## Table of elastic constant C44, maximum zone-centre phonon frequency without LO shift, Poisson's ratio and elastic constant C33 for crystals of space group P3m1

Here are elastic constant C44, maximum zone-centre phonon frequency without LO shift, Poisson's ratio and elastic constant C33 for 13 crystals of space group P3m1. The calculations used PET-OMAD-S and were carried out in UPET.

```
crystal     C44 (GPa)  max. phonon at Γ, no LO shift (cm⁻¹)  Poisson's ratio  C33 (GPa)
HgPb2TeS2        11.3                                   211            0.389       22.0
Cd2TeS            8.8                                   257            0.384       80.1
HfMoC            52.3                                   634            0.333      371.0
Zn2HgS3          23.6                                   332            0.331      129.8
Ta2NbMoC2        65.0                                   676            0.318      404.2
GeSn2C           32.5                                   504            0.311      150.2
Ga2InBi2Sb       15.1                                   193            0.308       74.6
TiWC             80.3                                   684            0.306      410.1
Si5Sn            32.6                                   474            0.285      145.4
HfMoPC          139.8                                   603            0.262      445.4
Zr2HfTaN4       134.3                                   654            0.258      450.0
Si7Ge            40.1                                   493            0.256      184.4
V3Al2WC2        136.3                                   699            0.227      328.3
```

The maximum zone-centre phonon frequency without LO shift ranges from 193 cm⁻¹ for Ga2InBi2Sb to 699 cm⁻¹ for V3Al2WC2. The maximum zone-centre phonon frequencies without LO shift mostly follow the elastic constants C44. A crystal with a higher elastic constant C44 usually has a higher maximum zone-centre phonon frequency without LO shift. HfMoPC and Ta2NbMoC2 run against this tendency. The elastic constant C44 of HfMoPC is higher, at 139.8 GPa against 65.0 GPa. Yet its maximum zone-centre phonon frequency without LO shift is lower, at 603 cm⁻¹ against 676 cm⁻¹.